**Scandium-doped crystals: maximum atomic spin moment and distance to the site's neighbours**

Using the unnamed code with r2SCAN, maximum atomic spin moment and distance to the site's neighbours were computed for 20 scandium-doped crystals, and these values make up the table below.

```
crystal    crystal structure                      defect  max. spin moment of an atom (μB)  mean distance to neighbours (Å)
ZrCoF6                 Fm-3m  Sc-doped, cell of 32 atoms                              2.81                           2.0274
LiLa2FeO6                R-3  Sc-doped, cell of 40 atoms                              2.45                           2.4713
Co                       fcc  Sc-doped, cell of 27 atoms                              1.96                           2.5768
ZrTiF6                 Fm-3m  Sc-doped, cell of 32 atoms                              1.39                           2.0199
WO3                   P4/ncc  Sc-doped, cell of 32 atoms                              1.23                           2.0301
Nb2O5                   C2/c  Sc-doped, cell of 28 atoms                              0.66                           2.0929
CaAl2O4               P2_1/m  Sc-doped, cell of 28 atoms                              0.60                           2.3849
LiTaO3                   R3c  Sc-doped, cell of 70 atoms                              0.53                           2.0764
CaClF               P6_3/mmc  Sc-doped, cell of 24 atoms                              0.52                           2.1248
CaMoO4                I4_1/a  Sc-doped, cell of 48 atoms                              0.23                           2.2747
Sr2Ti3O8                C2/m  Sc-doped, cell of 26 atoms                              0.20                           2.1094
Ba2ZrO4               I4/mmm  Sc-doped, cell of 35 atoms                              0.19                           2.1139
CaWO4                 I4_1/a  Sc-doped, cell of 48 atoms                              0.19                           2.2720
ZrHf3O8                 Amm2  Sc-doped, cell of 24 atoms                              0.18                           2.0946
MgO2                    Pa-3  Sc-doped, cell of 48 atoms                              0.12                           2.1120
Sr3V2O8                 R-3m  Sc-doped, cell of 52 atoms                              0.12                           2.2071
Cs2SnCl6               Fm-3m  Sc-doped, cell of 36 atoms                              0.11                           2.4843
ZrHf2TiO8                I-4  Sc-doped, cell of 24 atoms                              0.10                           2.2340
SrHfO3                  Pnma  Sc-doped, cell of 40 atoms                              0.09                           2.0991
HfGeO4                I4_1/a  Sc-doped, cell of 24 atoms                              0.08                           2.2232
```

No clear connection between distance to the site's neighbours and maximum atomic spin moment can be read from these values.